The table listed the band gap, formation energy, density and volume per atom of 10 crystals of space group Amm2 that contain hydrogen, calculated with PBEsol in GPAW.

```json
[
  {"crystal": "GePbH8", "band gap (eV)": 0.000, "formation energy (eV/atom)": 0.21, "density (g/cm³)": 4.99, "volume per atom (Å³)": 9.578},
  {"crystal": "BaSr3HF7", "band gap (eV)": 4.610, "formation energy (eV/atom)": -3.48, "density (g/cm³)": 4.39, "volume per atom (Å³)": 16.827},
  {"crystal": "Sr3MgHF7", "band gap (eV)": 4.103, "formation energy (eV/atom)": -3.33, "density (g/cm³)": 4.02, "volume per atom (Å³)": 14.493},
  {"crystal": "ZrMoH", "band gap (eV)": 0.000, "formation energy (eV/atom)": -0.16, "density (g/cm³)": 8.06, "volume per atom (Å³)": 12.926},
  {"crystal": "Sr3CaHF7", "band gap (eV)": 4.837, "formation energy (eV/atom)": -3.51, "density (g/cm³)": 3.95, "volume per atom (Å³)": 15.319},
  {"crystal": "TaNiH", "band gap (eV)": 0.000, "formation energy (eV/atom)": -0.10, "density (g/cm³)": 13.37, "volume per atom (Å³)": 9.963},
  {"crystal": "BaSrPb2HF7", "band gap (eV)": 3.129, "formation energy (eV/atom)": -2.72, "density (g/cm³)": 6.20, "volume per atom (Å³)": 17.258},
  {"crystal": "BaPb3HF7", "band gap (eV)": 3.356, "formation energy (eV/atom)": -2.32, "density (g/cm³)": 7.04, "volume per atom (Å³)": 17.553},
  {"crystal": "SiPbH8", "band gap (eV)": 0.000, "formation energy (eV/atom)": 0.27, "density (g/cm³)": 4.40, "volume per atom (Å³)": 9.181},
  {"crystal": "Sr3ZnHF7", "band gap (eV)": 2.805, "formation energy (eV/atom)": -3.06, "density (g/cm³)": 4.31, "volume per atom (Å³)": 14.849}
]
```

The table showed a tendency for crystals of larger volume per atom to have a larger band gap. Not every crystal followed this tendency. BaPb3HF7, with a volume per atom of 17.553 Å³, had a larger volume per atom than Sr3CaHF7 (15.319 Å³), yet its band gap of 3.356 eV was smaller than the 4.837 eV of Sr3CaHF7. BaSrPb2HF7 and Sr3MgHF7 likewise did not follow the tendency: with 17.258 Å³ against 14.493 Å³, BaSrPb2HF7 had the larger volume per atom, while its band gap was smaller, at 3.129 eV against 4.103 eV for Sr3MgHF7. Taken separately, the 6 crystals that contain fluorine averaged 16.050 Å³ in volume per atom, while the others averaged 10.412 Å³.